Below are 7 crystals of space group R-3m. Their entropy at 298 K and formation energy come from calculations with PET-OMAD-S, run in UPET.

| crystal | entropy at 298 K (J/(K·mol of atoms)) | formation energy (eV/atom) |
|---|---|---|
| Zr2TiB6 | 11.6 | -1.07 |
| TaV2B6 | 12.7 | -0.75 |
| Zr2NbB6 | 12.7 | -1.00 |
| MgHf2B6 | 13.7 | -0.73 |
| TaMo2B6 | 16.6 | -0.46 |
| Lu2YB6 | 18.3 | -0.62 |
| AlCu | 30.3 | -0.14 |

Of all the crystals here, AlCu has the highest entropy at 298 K, with 30.3 J/(K·mol of atoms). The lowest entropy at 298 K is found for Zr2TiB6, with 11.6 J/(K·mol of atoms). Sorting the rows by formation energy reveals a pattern. Crystals whose formation energy is higher tend to have an entropy at 298 K that is higher, though not in every case. The tendency does not hold everywhere. Take TaMo2B6 and Lu2YB6. The formation energy of TaMo2B6 is -0.46 eV/atom and that of Lu2YB6 is -0.62 eV/atom, so TaMo2B6 has the higher formation energy. Even so, the entropy at 298 K of TaMo2B6 is lower than that of Lu2YB6, 16.6 J/(K·mol of atoms) compared with 18.3 J/(K·mol of atoms).